Results for crystals of space group P4/mmm that contain nitrogen, shear modulus, Debye temperature and elastic constant C11

For 11 crystals of space group P4/mmm that contain nitrogen, I calculated shear modulus, Debye temperature and elastic constant C11 with PBEsol in the unnamed code, and the table collects them.

| crystal | shear modulus (GPa) | elastic Debye temperature (K) | C11 (GPa) |
|---|---|---|---|
| Li5TiAs2N | 52.5 | 543.3 | 114.31 |
| Li5ZrAs2N | 46.5 | 481.8 | 131.76 |
| YInN2 | 107.7 | 539.0 | 320.82 |
| ZrGeN2 | 81.0 | 507.4 | 344.21 |
| Y2Sc5AlN8 | 144.9 | 795.8 | 373.44 |
| ZrHfV2N4 | 160.1 | 654.1 | 473.11 |
| TiCrCN | 176.2 | 871.1 | 473.71 |
| ZrCrCN | 157.1 | 731.1 | 489.39 |
| ZrNbV2N4 | 154.4 | 716.6 | 491.32 |
| HfCrCN | 167.9 | 611.5 | 510.54 |
| Ti4CN3 | 208.1 | 966.8 | 556.05 |

For Li5TiAs2N the elastic constant C11 is 114.31 GPa, the lowest in the set, whereas Ti4CN3 reaches 556.05 GPa, the highest. Crystals with a higher shear modulus mostly have a higher elastic constant C11 as well, though not in every case. Compare ZrHfV2N4 with ZrNbV2N4: ZrHfV2N4 has the higher shear modulus, 160.1 GPa against 154.4 GPa, while its elastic constant C11 of 473.11 GPa is lower than the 491.32 GPa of ZrNbV2N4.